Table of defect formation energy, outward shift of the neighbours and maximum shift of a host atom: point defects in crystals that contain titanium

PET-OMat-S calculations in UPET 0.3.1 gave the defect formation energy, outward shift of the neighbours and maximum shift of a host atom listed here for 14 point defects in crystals that contain titanium.

| crystal | crystal structure | defect | defect formation energy (eV) | mean outward shift of neighbours (Å) | max. shift of a host atom (Å) |
|---|---|---|---|---|---|
| HfTiPb2O6 | Pmm2 | Ti-on-Pb antisite, cell of 30 atoms | -1.26 | -0.121 | 0.722 |
| ZrTi3Si8 | Amm2 | Si vacancy (next to 2 Si, 4 Ti and 2 Zr), cell of 35 atoms | 1.04 | -0.047 | 0.403 |
| SrMg4Ti | P-6m2 | Sr vacancy, cell of 35 atoms | 1.71 | -0.060 | 0.204 |
| Ti3Al8Mo | Amm2 | Ti-on-Al antisite (next to 8 Al, 2 Mo and 2 Ti), cell of 36 atoms | 0.15 | 0.000 | 0.139 |
| Ti8Si7Ge | C2/m | Si vacancy (site 1 of 5), cell of 31 atoms | 1.94 | -0.008 | 0.136 |
| TiVBe4 | F-43m | Ti vacancy, cell of 23 atoms | 3.31 | 0.001 | 0.131 |
| TiTaCN | P4/mmm | Ta vacancy, cell of 31 atoms | 2.35 | -0.002 | 0.110 |
| TiReSi | P-62m | Re-on-Si antisite (6-fold site), cell of 27 atoms | 3.63 | 0.078 | 0.093 |
| Ti5Ge3N | P6_3/mcm | Ti vacancy (8-fold site), cell of 35 atoms | 1.95 | -0.085 | 0.091 |
| BaTiO3 | P4mm | Ba vacancy, −1% biaxial strain in the (001) plane, cell of 39 atoms | 7.72 | 0.046 | 0.079 |
| Zr2HfTiN4 | R3m | Zr vacancy (site 1 of 2), cell of 31 atoms | 2.52 | 0.071 | 0.075 |
| Ti6AlTlN2 | Fm-3m | Al vacancy, cell of 39 atoms | 2.85 | 0.069 | 0.069 |
| BaSrTi2O6 | P4mm | Ba vacancy, cell of 39 atoms | 7.91 | 0.043 | 0.069 |
| TiTaNbC3 | P3m1 | Nb-on-Ti antisite, cell of 24 atoms | 0.85 | 0.027 | 0.030 |

The maximum shift of a host atom mostly falls as the outward shift of the neighbours rises: a larger outward shift of the neighbours tends to come with a smaller maximum shift of a host atom. The trend fails for the Ti-on-Al antisite in Ti3Al8Mo against the Ti vacancy in Ti5Ge3N. With the larger outward shift of the neighbours (0.000 Å against -0.085 Å), the Ti-on-Al antisite in Ti3Al8Mo has the larger maximum shift of a host atom (0.139 Å against 0.091 Å). Of all entries, the Re-on-Si antisite in TiReSi has the largest outward shift of the neighbours, at 0.078 Å, while the Ti-on-Pb antisite in HfTiPb2O6 has the smallest, at -0.121 Å.

The energies given are those of neutral defects, taking atoms from or giving them to the pure elements.